# Point defects in crystals that contain oxygen: change in volume per atom, distance to the site's neighbours and maximum gap near the Fermi level

For 8 point defects in crystals that contain oxygen, the change in volume per atom, distance to the site's neighbours and maximum gap near the Fermi level were calculated at the PBE+D3(BJ) level using VASP. The results are collected in the following table.

| crystal | crystal structure | defect | change in volume (%) | mean distance to neighbours (Å) | max. gap near the Fermi level (eV) |
|---|---|---|---|---|---|
| LuIO | P4/nmm | Br-doped, cell of 24 atoms | -1.146 | 3.6739 | 3.3 |
| SnPbO2 | P4/nmm | 12.5% N, +1.6% biaxial strain in the (001) plane | -0.898 | 2.2905 | 0.6 |
| ZnPb3O4 | P4mm | 16.7% In | -1.905 | 2.2153 | 0.7 |
| Na2O | antifluorite | Mg-doped, cell of 48 atoms | 0.604 | 2.0851 | 1.9 |
| AlInO3 | R3m | 16.7% N | 1.494 | 1.9540 | 0.9 |
| Al3InO6 | R3 | Ge-doped, cell of 40 atoms | 1.812 | 1.9517 | 3.2 |
| CrO3 | Ama2 | 4.17% N | -0.748 | 1.6177 | 1.0 |
| AgIO4 | I-42m | S-doped, cell of 24 atoms | -4.630 | 1.4996 | 2.0 |

The largest change in volume per atom in the table belongs to Ge-doped Al3InO6, with 1.812 %. The smallest belongs to S-doped AgIO4, with -4.630 %. Plotting the distance to the site's neighbours against the change in volume per atom for these entries gives no recognizable trend.